Calculated volume per atom, density and density of states near the Fermi level for a set of crystals that contain tin

For 9 crystals that contain tin, the volume per atom, density and density of states near the Fermi level given below were computed with SIESTA at the optB88-vdW level. The mean atomic mass requires no calculation and is obtained from the chemical formula.

| crystal | mean atomic mass (u) | volume per atom (Å³) | density (g/cm³) | DOS within 0.2 eV of the Fermi level (states/eV per atom) |
|---|---|---|---|---|
| Ni3Sn2Bi2 (C2/m) | 119 | 20.240 | 9.7 | 0.53 |
| CuAu3Sn4 (C2/m) | 141 | 22.912 | 10.2 | 0.35 |
| SnPb (I-4m2) | 163 | 31.616 | 8.6 | 0.60 |
| In2Ni3Sn2 (C2/m) | 92 | 18.561 | 8.2 | 0.48 |
| SnC (P3m1) | 65 | 17.558 | 6.2 | 0.23 |
| GeSnP2 (I-42d) | 63 | 24.162 | 4.4 | 0.15 |
| Ag3Sn (P6_3/mmc) | 111 | 19.613 | 9.4 | 0.27 |
| Si4Ge2SnC3 (R3m) | 41 | 15.634 | 4.4 | 0.15 |
| Ga2NiSnO6 (P-6m2) | 41 | 11.689 | 5.9 | 0.13 |

The highest density of states near the Fermi level in the table, 0.60 states/eV per atom, belongs to SnPb, and the lowest, 0.13 states/eV per atom, to Ga2NiSnO6. In general, the mean atomic mass is higher where the density of states near the Fermi level is higher, although the relation is not strict. A counterexample is given by Ni3Sn2Bi2 and CuAu3Sn4. With a density of states near the Fermi level of 0.53 states/eV per atom, Ni3Sn2Bi2 exceeds CuAu3Sn4 (0.35 states/eV per atom) in this respect, but its mean atomic mass, 119 u, is lower than the 141 u found for CuAu3Sn4.